### Calculated ionisation energy and mean nearest-neighbour distance of films with (100) faces that contain oxygen

The table below lists the ionisation energy and mean nearest-neighbour distance of 12 films with (100) faces that contain oxygen, calculated with PBEsol in Quantum ESPRESSO.

| crystal | crystal structure | film | ionisation energy (eV) | mean nearest-neighbour distance (Å) |
|---|---|---|---|---|
| BaPbO3(100) | I4/mcm | 9.0 Å | 5.98 | 2.217 |
| BaSrZrTiO6(100) | I-4 | 8.6 Å | 5.98 | 2.057 |
| RbNaLi2O2(100) | Pmn2_1 | 3.4 Å | 2.89 | 2.014 |
| HfO2(100) | Pca2_1 | 7.8 Å | 7.22 | 1.994 |
| GeSnO4(100) | P-42_1m | 9.2 Å | 7.98 | 1.897 |
| NbCoO4(100) | C2/m | 5.8 Å | 7.01 | 1.893 |
| AgIO4(100) | I-42m | 10.4 Å | 6.78 | 1.887 |
| TiO2(100) | rutile | 6.9 Å | 7.81 | 1.867 |
| MnSeO3(100) | Pnma | 12.0 Å | 5.20 | 1.813 |
| SiO2(100) | rutile | 18.9 Å | 8.49 | 1.752 |
| TiSiO4(100) | Pmn2_1 | 7.0 Å | 5.91 | 1.739 |
| Ba2CaB2O6(100) | C2/m | 4.2 Å | 3.70 | 1.703 |

Within this set, the mean nearest-neighbour distance does not vary in any consistent way with the ionisation energy. Despite a similar ionisation energy, 5.98 eV for BaPbO3(100) and 5.91 eV for TiSiO4(100), the two crystals differ considerably in mean nearest-neighbour distance: 2.217 Å and 1.739 Å.